For 18 crystals that contain boron I computed the Poisson's ratio, volume per atom, elastic constant C11 and maximum zone-centre phonon frequency without LO shift with SevenNet-0 in SevenNet 0.13.0. The table gives the results.

```
crystal         structure  Poisson's ratio  volume per atom (Å³)  C11 (GPa)  max. phonon at Γ, no LO shift (cm⁻¹)
Ag6Si2B             P-62m             0.46                  16.7      70.15                                   356
YPt6B2             P6/mmm             0.43                  16.9     249.41                                   582
CaPt6B2            P6/mmm             0.43                  16.8     219.08                                   565
AlInB2N4             P3m1             0.40                   9.4     202.61                                  1203
InCu2BTe4             I-4             0.39                  26.4      62.35                                   466
Ba3Mg2HgB3O9F3         R3             0.38                  14.7     100.60                                  1266
Ba3CaMg2B3O9F3         R3             0.35                  14.6     104.40                                  1220
HfNbB2               R-3m             0.34                  13.4     349.51                                   581
MoB2             P6_3/mmc             0.33                   9.2     470.74                                   859
Al2InB3N6            P3m1             0.32                   9.0     269.76                                  1211
Ba2ZnB6O12            R-3             0.32                  12.0     144.71                                  1483
AlB4As4N              R3m             0.31                  13.4     233.77                                   916
AlGaB2N4             P3m1             0.31                   8.5     394.44                                  1105
AlGaBAs3             P3m1             0.30                  20.0     108.36                                   534
HfVB2              P4/mmm             0.30                  12.3     341.67                                   544
ZrHfB2             P4/mmm             0.28                  14.5     258.13                                   598
AlB4N5                R3m             0.28                   6.8     648.72                                  1252
Ca3BPO3          P6_3/mmc             0.24                  16.7     125.95                                  1227
```

- At the top of the range in elastic constant C11 is AlB4N5 with 648.72 GPa, at the bottom InCu2BTe4 with 62.35 GPa.
- Crystals with a larger volume per atom mostly have a lower elastic constant C11.
- One exception is YPt6B2: its volume per atom is larger than that of Ba3CaMg2B3O9F3 (16.9 Å³ against 14.6 Å³), yet its elastic constant C11 is higher (249.41 GPa against 104.40 GPa).